## Mean nearest-neighbour distance, density and effective electron mass of crystals of space group Amm2 that contain oxygen

For 7 crystals of space group Amm2 that contain oxygen, the mean nearest-neighbour distance, density and effective electron mass given here were computed with PBEsol, using the unnamed code.

```json
[
  {"crystal": "ZrHf3O8", "mean nearest-neighbour distance (Å)": 2.0638, "density (g/cm³)": 9.5, "electron mass (mₑ)": 0.850},
  {"crystal": "Ba2TiPbO6", "mean nearest-neighbour distance (Å)": 2.1178, "density (g/cm³)": 7.2, "electron mass (mₑ)": 0.579},
  {"crystal": "BaTiO3", "mean nearest-neighbour distance (Å)": 2.0657, "density (g/cm³)": 6.1, "electron mass (mₑ)": 0.697},
  {"crystal": "SrCaSn2O6", "mean nearest-neighbour distance (Å)": 2.1198, "density (g/cm³)": 5.8, "electron mass (mₑ)": 0.213},
  {"crystal": "K2TaVO6", "mean nearest-neighbour distance (Å)": 1.9963, "density (g/cm³)": 5.5, "electron mass (mₑ)": 0.753},
  {"crystal": "SrNb6O16", "mean nearest-neighbour distance (Å)": 1.9615, "density (g/cm³)": 5.1, "electron mass (mₑ)": 0.550},
  {"crystal": "Zn3CdS2O2", "mean nearest-neighbour distance (Å)": 2.0799, "density (g/cm³)": 4.9, "electron mass (mₑ)": 0.150}
]
```

The effective electron mass ranges from 0.150 mₑ for Zn3CdS2O2 to 0.850 mₑ for ZrHf3O8. Sorting the table by density shows the effective electron mass changing in the same direction in most cases, if not in all. Among the crystals that break the pattern are Ba2TiPbO6 and K2TaVO6, where a higher density for Ba2TiPbO6 (7.2 g/cm³ against 5.5 g/cm³) goes with a smaller effective electron mass (0.579 mₑ against 0.753 mₑ).